**Table of volume per atom, net spin moment per atom and density for crystals that contain sulfur**

The table below lists the volume per atom, net spin moment per atom and density of 7 crystals that contain sulfur, all calculated with PBEsol in the unnamed code.

```
crystal   structure  volume per atom (Å³)  net moment per atom (μB)  density (g/cm³)
CrS       NiAs type                 13.37                     1.184             5.22
Fe4S3F5        Cmcm                 14.13                     1.244             4.06
Mn2ZnS3        C2/m                 15.70                     1.486             4.79
Nb4MnS8    P6_3/mmc                 17.10                     0.255             5.10
MnZn2S3       I-4m2                 19.32                     0.000             4.04
In2NiS4      spinel                 19.91                     0.180             4.96
TiVSn2S8       C2/m                 20.97                     0.096             3.91
```

- Of the crystals in the table, Mn2ZnS3 has the largest net spin moment per atom, at 1.486 μB, and MnZn2S3 has the smallest net spin moment per atom, at 0.000 μB.
- The volume per atom and the net spin moment per atom mostly move in opposite directions here.
- The tendency does not hold everywhere. Compare Mn2ZnS3 and CrS: the volume per atom is 15.70 Å³ for Mn2ZnS3 and 13.37 Å³ for CrS, while the net spin moment per atom is 1.486 μB for Mn2ZnS3 and 1.184 μB for CrS, so the net spin moment per atom of Mn2ZnS3 is larger.